The elastic constant C11, maximum zone-centre phonon frequency without LO shift and transverse speed of sound shown here were obtained from r2SCAN calculations in the unnamed code for 10 crystals of space group P-6m2. Whether each of these crystals can be made was not shown by these calculations, and a few of them exist only on paper.

| crystal | C11 (GPa) | max. phonon at Γ, no LO shift (cm⁻¹) | transverse speed of sound (km/s) |
|---|---|---|---|
| RbGe2AsBr2 | 45.4 | 200.4 | 1.8 |
| Ni3Cu3Sn2 | 220.3 | 246.4 | 2.4 |
| NbCo6Mo | 471.7 | 307.1 | 3.8 |
| Ta4NbP5 | 297.6 | 402.7 | 3.5 |
| AlGaIn2S6 | 123.1 | 445.1 | 2.8 |
| Mo2SiP | 320.0 | 445.3 | 4.3 |
| Zr2HfTaN4 | 548.0 | 653.8 | 4.0 |
| ZrMo3N4 | 554.1 | 673.4 | 4.1 |
| TiTaN2 | 619.2 | 688.9 | 4.1 |
| Ga2InCuO4 | 271.2 | 729.6 | 3.3 |

At the top end, the transverse speed of sound of Mo2SiP was 4.3 km/s. At the bottom end was RbGe2AsBr2, with a transverse speed of sound of 1.8 km/s. When the crystals were compared, those with a higher transverse speed of sound mostly also had a higher elastic constant C11. An exception to this was Mo2SiP: its transverse speed of sound (4.3 km/s) was higher than that of Zr2HfTaN4 (4.0 km/s), but its elastic constant C11 (320.0 GPa) was lower than that of Zr2HfTaN4 (548.0 GPa). The 3 crystals that contain molybdenum had a mean transverse speed of sound of 4.1 km/s, while the mean for the remaining crystals was 3.1 km/s.